**Computed shear modulus, maximum zone-centre phonon frequency without LO shift and elastic constant C33 for a set of crystals of space group P3m1**

Listed below are 16 crystals of space group P3m1 together with their shear modulus, maximum zone-centre phonon frequency without LO shift and elastic constant C33. Each value comes from a calculation with PET-MAD-S 1.6 in UPET. Not all of these crystals are known to be makeable. Some exist only on paper, and calculations of this kind do not settle the question.

```
crystal      shear modulus (GPa)  max. phonon at Γ, no LO shift (cm⁻¹)  C33 (GPa)
Ta2VCN2                   211.03                                719.39        747
MoSi3C4                   125.33                                838.11        450
B3SbAsP                   109.35                                743.89        330
Al3Ga3AsP5                 47.34                                470.20        173
YAlIn2N4                   46.74                                801.39        229
Ge11Pb                     31.94                                279.86        121
AlGa3Bi2As2                30.40                                311.85        114
Zn4TeSeS2                  29.85                                333.63        124
In6AsP5                    28.71                                334.06        117
Ge3Pb                      25.81                                263.70        100
SiGe3Pb2                   24.07                                312.95         96
Ga2InBi3                   21.89                                181.29         78
InCuAuSn                   18.34                                200.34        142
MgBeCd2Te4                 14.75                                461.57         82
Cu2AgSb                    11.90                                208.93         97
LiCuIBr                     7.07                                292.27         42
```

The elastic constant C33 and the shear modulus mostly move in the same direction. A crystal with a higher elastic constant C33 usually also has a higher shear modulus. Comparing InCuAuSn with AlGa3Bi2As2 shows an exception. The elastic constant C33 of InCuAuSn is higher (142 GPa against 114 GPa), while its shear modulus is lower (18.34 GPa against 30.40 GPa).